Calculations with MACE-MPA-0 in MACE 0.3.16 supplied the surface energy and mean nearest-neighbour distance shown here for 7 films with (10-10) faces.

```
crystal          crystal structure    film  surface energy (J/m²)  mean nearest-neighbour distance (Å)
Zr2TiN3(10-10)               P-3m1   8.2 Å                    2.4                               2.1063
HfTiN2(10-10)                P-3m1   8.0 Å                    1.6                               2.1249
CoSn(10-10)                 P6/mmm  10.5 Å                    1.4                               2.5488
ScAuGe(10-10)               P6_3mc   3.7 Å                    1.2                               2.6690
MgTe(10-10)               wurtzite  15.8 Å                    0.3                               2.7761
Zn2Al7(10-10)                P-31m  12.7 Å                    0.8                               2.7787
In3Sb2As(10-10)              P-3m1  14.2 Å                    0.3                               2.8846
```

Crystals with a higher surface energy mostly have a smaller mean nearest-neighbour distance, though there are exceptions. Consider Zn2Al7(10-10) and MgTe(10-10). Although the surface energy of Zn2Al7(10-10) is higher (0.8 J/m² against 0.3 J/m²), its mean nearest-neighbour distance is larger: 2.7787 Å against 2.7761 Å.